Calculations with PET-MAD-S 1.6 in UPET gave the mean nearest-neighbour distance and surface energy of 10 films that contain gallium, which are listed in the table.

| crystal | crystal structure | film | mean nearest-neighbour distance (Å) | surface energy (J/m²) |
|---|---|---|---|---|
| Zr3Ga2(100) | P4/mbm | 10.9 Å | 2.72 | 2.089 |
| GaInSb2(11-20) | P3m1 | 8.9 Å | 2.69 | 0.422 |
| ZrGa3(100) | I4/mmm | 8.0 Å | 2.69 | 1.372 |
| Ga2AsN(11-20) | P3m1 | 5.4 Å | 2.03 | 0.396 |
| AlGaSbP(11-20) | P3m1 | 12.3 Å | 2.43 | 0.439 |
| AlGaB2N4(11-20) | P3m1 | 5.8 Å | 1.55 | 0.407 |
| Al3GaP4(010) | Cm | 5.8 Å | 2.32 | 0.940 |
| GaPt(001) | P2_13 | 7.5 Å | 2.54 | 1.177 |
| LiGaS2(11-20) | P3m1 | 11.4 Å | 2.23 | 0.273 |
| AgGaS2(110) | I-42d | 4.1 Å | 2.26 | 0.400 |

Of all entries, Zr3Ga2(100) gave the highest surface energy (2.089 J/m²) and LiGaS2(11-20) the lowest (0.273 J/m²). Where the mean nearest-neighbour distance was larger, the surface energy was usually higher too. Against this, GaInSb2(11-20) had a larger mean nearest-neighbour distance than Al3GaP4(010) (2.69 Å and 2.32 Å), while its surface energy was lower (0.422 J/m² and 0.940 J/m²).